# Results for crystals of two elements: density and mean nearest-neighbour distance

The table below lists the density and mean nearest-neighbour distance of 14 crystals of two elements, which I calculated with PET-OMAD-S in UPET. The mean atomic mass follows from the formula alone and is not a result of the calculations.

| crystal | structure | density (g/cm³) | mean atomic mass (u) | mean nearest-neighbour distance (Å) |
|---|---|---|---|---|
| Si2Ge | C2/m | 3.43 | 42.9 | 2.3627 |
| AlIn | P4/mmm | 5.57 | 70.9 | 3.0642 |
| NiSe | rock salt | 7.79 | 68.8 | 2.4485 |
| In2Bi | P6_3/mmc | 8.69 | 146.2 | 3.1843 |
| Ru2Si | Pnma | 9.93 | 76.7 | 2.4417 |
| RuGe | Pnma | 10.00 | 86.8 | 2.4754 |
| Cu3Pd | Cu3Au type | 10.10 | 74.3 | 2.5845 |
| NiMo3 | Cu3Au type | 10.26 | 86.6 | 2.7065 |
| HfO2 | Pbca | 10.26 | 70.2 | 2.0850 |
| HfO2 | Pca2_1 | 10.67 | 70.2 | 2.0543 |
| RuGe | CsCl type | 10.72 | 86.8 | 2.5953 |
| TaP | I4_1md | 11.39 | 106.0 | 2.5098 |
| RhRu | R-3m | 12.64 | 102.0 | 2.6631 |
| Pt7Sb | Fm-3m | 19.75 | 185.9 | 2.8067 |

Of the crystals in the table, In2Bi has the largest mean nearest-neighbour distance (3.1843 Å) and HfO2 (Pca2_1) the smallest (2.0543 Å). Crystals with a larger mean nearest-neighbour distance tend to have a higher mean atomic mass as well, although the trend is not without exceptions. The tendency does not hold for AlIn and TaP. The mean nearest-neighbour distance of AlIn is larger (3.0642 Å, against 2.5098 Å for TaP). Its mean atomic mass is lower (70.9 u, against 106.0 u).